We calculated the maximum zone-centre phonon frequency without LO shift and elastic constant C33 of 7 crystals of space group R-3m. The method was PET-OMat-S. The calculations ran in UPET. Note the difference between the columns. The mean atomic mass follows from the formula, not from the calculations.

| crystal | max. phonon at Γ, no LO shift (cm⁻¹) | mean atomic mass (u) | C33 (GPa) |
|---|---|---|---|
| GaAlN2 | 660.2 | 31.18 | 520.86 |
| Hf3TaC4 | 696.1 | 95.56 | 465.49 |
| ZrNb6N7 | 526.3 | 53.34 | 332.94 |
| Co3PtSnS2 | 413.7 | 79.24 | 211.43 |
| ZnPbS2 | 255.0 | 84.17 | 109.96 |
| HgPSe2 | 266.2 | 97.38 | 78.38 |
| Sr10As5Br4Cl | 180.2 | 80.29 | 34.94 |

Crystals with a higher maximum zone-centre phonon frequency without LO shift mostly have a higher elastic constant C33 as well. Not every pair follows the trend. For Hf3TaC4, the maximum zone-centre phonon frequency without LO shift is 696.1 cm⁻¹ and the elastic constant C33 is 465.49 GPa. For GaAlN2, they are 660.2 cm⁻¹ and 520.86 GPa. So Hf3TaC4 has the higher maximum zone-centre phonon frequency without LO shift but the lower elastic constant C33. The highest elastic constant C33 in the table belongs to GaAlN2, at 520.86 GPa. The lowest belongs to Sr10As5Br4Cl, at 34.94 GPa.